Here are 18 crystals that contain zinc with their minimum direct gap, density and volume per atom. The values were calculated with PBE+D3, using CP2K. I should add that the mean atomic mass was not calculated in the runs. You get it from the formula alone.

```
crystal      structure  minimum direct gap (eV)  mean atomic mass (u)  density (g/cm³)  volume per atom (Å³)
MgZnF4            Cmmm                      4.7                  27.6             3.88                11.805
ZnF2          fluorite                      4.0                  34.5             5.29                10.808
ZnAl2S4            I-4                      3.3                  35.4             2.86                20.504
Mg3ZnO4          Pm-3m                      3.2                  25.3             4.32                 9.730
MgZn3S4             Cm                      2.3                  43.6             3.54                20.432
MgZn5S6           P3m1                      2.2                  45.3             3.74                20.125
MgZnO2            Cmmm                      1.9                  30.4             3.94                12.828
MgZnBr4           Cmmm                      1.9                  68.2             4.24                26.708
MgZnO2              Cm                      1.7                  30.4             4.09                12.338
Zn5CdS6           P3m1                      1.6                  52.6             4.27                20.476
MgZn2Te3          Imm2                      1.5                  89.6             4.93                30.183
Zn3SeS2           P3m1                      1.5                  56.5             4.54                20.685
CdZnS2           P-4m2                      1.4                  60.5             4.48                22.400
MgZnTe2             Cm                      1.4                  86.2             4.59                31.172
ZnTe          wurtzite                      1.2                  96.5             5.58                28.691
Zn4CdSe5         I-4m2                      1.0                  76.9             5.31                24.028
ZnO           P4_2/mnm                      0.8                  40.7             5.26                12.841
Zn3CdHg2Te6         Cm                      0.2                 122.9             6.40                31.890
```

On the whole, the minimum direct gap goes down as the mean atomic mass goes up: where the mean atomic mass is higher, the minimum direct gap is mostly smaller. An example that does not fit is MgZnBr4, whose mean atomic mass of 68.2 u is higher than the 40.7 u of ZnO, while its minimum direct gap, at 1.9 eV, is larger than the 0.8 eV of ZnO.